The following table contains calculated values: the density and volume per atom of 14 crystals of four elements, obtained with r2SCAN+D3(BJ) in VASP. The column with the mean atomic mass requires no calculation, since it is determined by the formula alone.

```
crystal      structure  mean atomic mass (u)  density (g/cm³)  volume per atom (Å³)
Hg8Te6SeS         Amm2                   155              7.8                 32.93
Rb2KAu3Sb2        R-3m                   131              6.8                 31.86
Ga2GePbTe2        C2/m                   112              6.1                 30.73
Al3GaSb2As2       Amm2                    68              4.4                 25.64
Hf3TeSe3S2        P3m1                   107              7.1                 24.95
CuBiSeCl2         Cmcm                    84              6.2                 22.64
VPtTe2S2          P2/m                    94              6.9                 22.54
Zn5Hg2TeS6         R3m                    75              5.6                 22.20
AlBSbN           P-6m2                    43              3.6                 19.91
VW3Se2S6          P3m1                    79              7.1                 18.46
Sr2FeClO3       P4/nmm                    45              4.8                 15.68
AgCNO             Cmcm                    37              4.3                 14.45
AlB5P3N3          Amm2                    18              2.3                 12.94
H4CSN2            Pnma                    10              1.5                 10.26
```

In general, a higher mean atomic mass goes together with a larger volume per atom. VPtTe2S2 and Al3GaSb2As2 form an exception: with mean atomic mass values of 94 u and 68 u, the volume per atom of VPtTe2S2 (22.54 Å³) is smaller than that of Al3GaSb2As2 (25.64 Å³). The 4 crystals that contain nitrogen have a mean volume per atom of 14.39 Å³, while the others have one of 24.76 Å³. Hg8Te6SeS shows the largest volume per atom in the table (32.93 Å³), while the smallest belongs to H4CSN2 (10.26 Å³).